This data set holds 12 point defects in crystals that contain bismuth with their substitution energy and distance to the site's neighbours, all calculated with MACE-MPA-0 using MACE.

| crystal | crystal structure | defect | substitution energy (eV) | mean distance to neighbours (Å) |
|---|---|---|---|---|
| MnBi2Se4 | C2/m | Sb-doped, cell of 28 atoms | 0.3 | 3.1347 |
| Bi2Sb2Te5Se | – | Ge-doped, sheet, cell of 20 atoms | 0.3 | 3.0474 |
| Bi2Sb2Te4SeS | – | Pb-doped, sheet, cell of 20 atoms | -0.3 | 3.1997 |
| Pt2Bi3Sb | R-3 | Cd-doped, cell of 24 atoms | 0.8 | 2.9428 |
| BiSbSe3 | – | Mg-doped, sheet, cell of 20 atoms | -1.6 | 2.8242 |
| InBi2SbTe6 | – | S-doped, sheet, cell of 20 atoms | -0.1 | 2.6939 |
| Nb3Bi | Pm-3n | Pb-doped, cell of 32 atoms | 0.3 | 3.0141 |
| Bi3SbTe6 | – | Mg-doped, sheet, cell of 20 atoms | -0.7 | 3.0326 |
| Cu3BiS3 | P2_12_12_1 | Se-doped, cell of 28 atoms | 0.1 | 2.5348 |
| BiSbTe3 | – | Mn-doped, sheet, cell of 20 atoms | 0.4 | 2.8812 |
| BiSbTe2S | – | Sn-doped, sheet, cell of 20 atoms | 0.1 | 2.9340 |
| BiSb3Se6 | – | Sn-doped, sheet, cell of 20 atoms | -0.4 | 2.9722 |

The distance to the site's neighbours and the substitution energy showed no clear relation in this table.